Crystals of space group P6/mmm compared by Debye temperature, elastic constant C12 and shear modulus

For 10 crystals of space group P6/mmm, we calculated the Debye temperature, elastic constant C12 and shear modulus with PET-MAD-S 1.6 in UPET, and the results are listed in the table. Unlike the other columns, the mean atomic mass needs no calculation, since the formula alone fixes it.

```
crystal   elastic Debye temperature (K)  C12 (GPa)  mean atomic mass (u)  shear modulus (GPa)
LaIr3Pb2                            251       72.6                188.33                64.37
NbB2                                759       72.9                 38.18               161.48
Ti                                  446       78.4                 47.87                55.94
LaAg3B2                             294       89.4                 80.69                41.38
YSi2                                330       89.6                 48.36                29.20
HfAl2                               394       91.1                 77.48                70.64
VB2                                1120      106.0                 24.19               239.55
TaB2                                634      106.1                 67.52               200.22
NbAl2                               502      111.3                 48.96                73.77
LaRu3B2                             419      175.9                 77.29                85.40
```

If we sort the table by shear modulus, VB2 comes out on top with 239.55 GPa and YSi2 at the bottom with 29.20 GPa. In most cases, going to a crystal with a higher Debye temperature also brings a higher shear modulus. The tendency does not hold everywhere. Take Ti and HfAl2: Ti has the higher Debye temperature, 446 K against 394 K, but its shear modulus of 55.94 GPa is lower than the 70.64 GPa of HfAl2. The series VB2 239.55 GPa, NbB2 161.48 GPa, TaB2 200.22 GPa changes one element within its group, and the shear modulus goes up at some steps and down at others. Averaged over the 5 crystals that contain boron, the shear modulus is 145.61 GPa, compared with 58.78 GPa for the remaining ones.